Table of films with (110) faces with computed electron affinity, ionisation energy and minimum direct gap

Here we have 8 films with (110) faces. Their electron affinity, ionisation energy and minimum direct gap were computed with LDA, using GPAW 26.7.0.

```
crystal	crystal structure	film	electron affinity (eV)	ionisation energy (eV)	minimum direct gap (eV)
SiGe(110)	zinc blende	3.9 Å, H-capped	3.022	5.099	2.08
Si(110)	diamond	5.8 Å, H-capped	3.583	4.955	1.37
In5Sb3As2(110)	–	11 Å, As at the surface	4.394	4.826	0.43
ZrHfO4(110)	I4_1/a	7.1 Å	2.581	6.019	3.51
PbTe(110)	rock salt	18.1 Å	4.330	4.874	0.62
AlAs(110)	zinc blende	4.0 Å	3.970	5.836	2.08
CuPN2(110)	I-42d	6.2 Å	4.377	5.936	1.80
KNaH2(110)	P4/mmm	15.4 Å	1.444	3.808	2.62
```

The minimum direct gap runs from 0.43 eV for In5Sb3As2(110) up to 3.51 eV for ZrHfO4(110). There is a clear tendency in the table for a larger minimum direct gap to come with a smaller electron affinity. The tendency does not hold for ZrHfO4(110) and KNaH2(110). The minimum direct gap is 3.51 eV for ZrHfO4(110) and 2.62 eV for KNaH2(110), while the electron affinity is 2.581 eV and 1.444 eV respectively, so the electron affinity of ZrHfO4(110) is larger.